Point defects in crystals that contain nitrogen: substitution energy and distance to the site's neighbours

This table covers 15 point defects in crystals that contain nitrogen. Listed are substitution energy and distance to the site's neighbours, calculated at the PBE level with VASP.

```
crystal	crystal structure	defect	substitution energy (eV)	mean distance to neighbours (Å)
Y3Sc2AlN6	P3m1	Ti-doped, cell of 36 atoms	0.43	2.2059
ScN	rock salt	Gd-doped, cell of 32 atoms	1.38	2.3484
Al3InN4	P-43m	Ga-doped, cell of 32 atoms	-1.57	1.9732
Sc2AlInN4	C2/m	Ga-doped, cell of 32 atoms	2.07	2.2161
AlN	wurtzite	C-doped, cell of 36 atoms	4.73	1.9664
YScAl4N6	Cm	C-doped, cell of 36 atoms	4.25	2.0396
GaN	zinc blende	Sn-doped, cell of 54 atoms	7.75	2.3736
YSc4N5	R-3m	O-doped, cell of 30 atoms	-3.21	2.3296
MgSiN2	Pna2_1	Au-doped, cell of 32 atoms	5.20	2.2832
B6PN5	Cm	O-doped, cell of 36 atoms	1.92	1.7899
TaNbN2	P-6m2	C-doped, cell of 36 atoms	0.89	2.2042
In4AsN3	P-43m	P-doped, cell of 32 atoms	-0.82	2.5677
Mg2SiSnN4	C2	Bi-doped, cell of 32 atoms	2.56	2.2443
Zr3Ge3N8	R3	O-doped, cell of 28 atoms	-1.67	2.0849
WMo3N4	P-3m1	B-doped, cell of 32 atoms	-0.04	2.1930
```

Distance to the site's neighbours is largest for P-doped In4AsN3 (2.5677 Å) and smallest for O-doped B6PN5 (1.7899 Å). Distance to the site's neighbours does not follow substitution energy in any clear way across this table.

The defects are neutral. Their energies are for atoms exchanged with the pure elements.